I calculated the change in volume per atom and distance to the site's neighbours of 15 point defects in crystals that contain oxygen with PBE0 in the unnamed plane-wave code and list the results in the table below.

| crystal | crystal structure | defect | change in volume (%) | mean distance to neighbours (Å) |
|---|---|---|---|---|
| LiC2O2 | C2/m | Si-doped, cell of 50 atoms | 1.7 | 1.5504 |
| Y2CN2O2 | P6_3/mmc | Si-doped, cell of 42 atoms | 1.8 | 1.5654 |
| Cu2GeO4 | I4_1/amd | Si-doped, cell of 28 atoms | -0.8 | 1.6476 |
| CaGe2O5 | Pbam | Si-doped, cell of 32 atoms | -1.5 | 1.7487 |
| Bi2SeO2 | I4/mmm | Ta-doped, cell of 25 atoms | 5.6 | 1.9301 |
| CaTiGeO5 | C2/c | Pb-doped, cell of 32 atoms | 3.6 | 2.0115 |
| SrTiO3 | I4/mcm | Li-doped, cell of 40 atoms | 0.9 | 2.0270 |
| Ta2NiO6 | P4_2/mnm | 25% Cr | -0.3 | 2.0323 |
| Ba2In2O5 | Ima2 | Zn-doped, cell of 36 atoms | -1.4 | 2.1909 |
| In2O3 | R-3c | 25% Au | 0.8 | 2.2082 |
| AlAgO2 | R-3m | P-doped, cell of 52 atoms | 3.0 | 2.3529 |
| GdTaO4 | C2/c | P-doped, cell of 24 atoms | 4.8 | 2.4415 |
| SrLu2O4 | Cmcm | Ca-doped, cell of 28 atoms | -1.2 | 2.5075 |
| LiNbO3 | R3c | Au-doped, cell of 40 atoms | 3.2 | 2.5461 |
| ZrO2 | P4_2/nmc | Ba-doped, cell of 48 atoms | 3.7 | 2.5704 |

Ta-doped Bi2SeO2 shows the largest change in volume per atom in the table, 5.6 %, while Si-doped CaGe2O5 shows the smallest, -1.5 %. I find no clear relation between the distance to the site's neighbours and the change in volume per atom in this set.